### The maximum atomic spin moments of crystals that contain nickel

Calculated maximum atomic spin moments are given for 11 crystals that contain nickel. The calculations were done with PBEsol in SIESTA. Before these calculations, the structures had been relaxed with LDA. The mean atomic mass is fixed by the formula. It is not obtained from the calculations.

| crystal | structure | mean atomic mass (u) | max. spin moment of an atom (μB) |
|---|---|---|---|
| CaCdNi4O8 | F-43m | 37 | 0.71 |
| MgCdNi4O8 | F-43m | 36 | 0.72 |
| Fe3NiB2 | Fmm2 | 41 | 1.85 |
| MnNiP | Pnma | 48 | 1.88 |
| CoNi2Pd3 | C2/m | 83 | 1.92 |
| Fe3Ni5 | P2/m | 58 | 2.53 |
| Fe3Ni3Au2 | P2/m | 92 | 2.81 |
| Fe3Ni2Au3 | P2/m | 109 | 2.81 |
| MnCoNi3Pd3 | P-4m2 | 76 | 3.15 |
| MnNi2Sb | Heusler | 74 | 3.37 |
| MnNi2Sb | P4_2/mmc | 74 | 3.56 |

Of all entries, the maximum atomic spin moment of MnNi2Sb (P4_2/mmc) is largest (3.56 μB). That of CaCdNi4O8 is smallest (0.71 μB). When the crystals are compared, a larger maximum atomic spin moment is usually matched by a higher mean atomic mass. One exception is MnNi2Sb (P4_2/mmc) compared with Fe3Ni3Au2: MnNi2Sb (P4_2/mmc) has the larger maximum atomic spin moment of the two (3.56 μB against 2.81 μB), yet its mean atomic mass is lower (74 u against 92 u).